# Densities across crystals of two elements

This table covers 15 crystals of two elements. It shows densities. These were computed with PBEsol, using VASP 6.6.1. Mean atomic mass comes from the formula alone. No calculation is needed.

```
crystal  structure  density (g/cm³)  mean atomic mass (u)
HfPt        P4/mmm             17.6                   187
AgAu3        P-3m1             17.2                   175
OsMo3        Pm-3n             13.1                   120
Co3W          Pmmm             13.1                    90
CuPd3         Cmmm             11.5                    96
HfO2      P2_12_12             11.0                    70
NiAg3       P4/mmm             10.6                    96
ZnCu6         R-3m              9.1                    64
MgHg          R-3m              8.7                   112
BiSb          P2/m              8.5                   165
ZrNb3         Cmmm              8.3                    92
Rh2O3         R-3c              8.1                    51
Nb3C2     P6_3/mmc              7.7                    61
TiAl2         Cmcm              3.6                    34
Mg7Zn        P-6m2              2.3                    29
```

Crystals with a higher mean atomic mass mostly have a higher density as well. BiSb and Co3W are one exception. The mean atomic mass of BiSb is higher (165 u against 90 u). But its density is lower (8.5 g/cm³ against 13.1 g/cm³).

BiSb has the heavier atoms, yet it is the less dense of the two. Its atoms simply need more room, with 32.5 Å³ each against 11.5 Å³ in Co3W. Since density is mean atomic mass over volume per atom, nothing else is needed to explain it. The density ranges from 2.3 g/cm³ for Mg7Zn to 17.6 g/cm³ for HfPt.